**Computed maximum atomic spin moments for crystals that contain oxygen**

We calculated the maximum atomic spin moments of 17 crystals that contain oxygen. The calculations used r2SCAN+rVV10 and were run in the unnamed plane-wave code. These calculations start from structures relaxed with a different method, PBE. The formula alone gives the mean atomic mass. No calculation was needed for it.

```
crystal    structure  max. spin moment of an atom (μB)  mean atomic mass (u)
SrRu2PbO6       Pmma                               1.1                    59
IrMoO4          Cmmm                               0.8                    59
BaSrRu2O6      I-42m                               1.2                    52
LiHf2FeO6         R3                               3.9                    52
La2ScFeO6      P-6m2                               3.7                    47
CoSnO3           R-3                               2.6                    45
SrCaRu2O6      I-42m                               1.1                    43
ZnNiO2            P1                               1.6                    39
MnZnO2            P1                               3.9                    38
YTiO3           Pnma                               0.7                    37
Cr3TeO8           Pm                               2.0                    34
FeCoO3           R3c                               3.8                    33
MgNiO2          C2/m                               1.7                    29
VCr2AlO6          R3                               2.5                    28
V6O13           C2/m                               0.8                    27
FeHO2           Pnma                               3.7                    22
Be3CoO4         Amm2                               2.4                    19
```

Across these crystals, the maximum atomic spin moment says little about the mean atomic mass.